The table below lists the formation energy and band gap on the k-point mesh of 11 crystals that contain iron, as calculated with PBE+U in VASP. Gaps under 0.1 eV are given as zero.

| crystal | formation energy (eV/atom) | gap on the k-point mesh (eV) |
|---|---|---|
| Fe6HgO8 (Fm-3m) | -1.22 | 0.0 |
| Gd2Fe17B3 (R-3m) | -0.07 | 0.0 |
| GdFe4As2 (P4_2/mnm) | -0.41 | 0.0 |
| BaGd2FeSe5 (I4/mcm) | -1.76 | 0.0 |
| Cr2FeCo3O8 (Cm) | -1.58 | 0.5 |
| BaFeC2O6 (R-3c) | -2.24 | 3.9 |
| ScFe2O4 (I4_1/a) | -2.22 | 0.0 |
| LiMn3Fe4O12 (Im-3) | -1.71 | 0.0 |
| BaFe2P2O8 (P-1) | -2.65 | 4.1 |
| TlFeOF3 (P2_1) | -2.03 | 0.0 |
| Rb3FeSi2O7 (C2/c) | -2.58 | 2.9 |

Crystals with a larger band gap on the k-point mesh tend to have a lower formation energy, although the relation is not strict. This does not hold for Cr2FeCo3O8 and ScFe2O4. The band gap on the k-point mesh is 0.5 eV for Cr2FeCo3O8 and 0.0 eV for ScFe2O4, while the formation energy is -1.58 eV/atom and -2.22 eV/atom, so the formation energy of Cr2FeCo3O8 is higher. A distinction can be drawn between the 3 crystals that contain gadolinium, with a mean formation energy of -0.75 eV/atom, and the rest, with -2.03 eV/atom.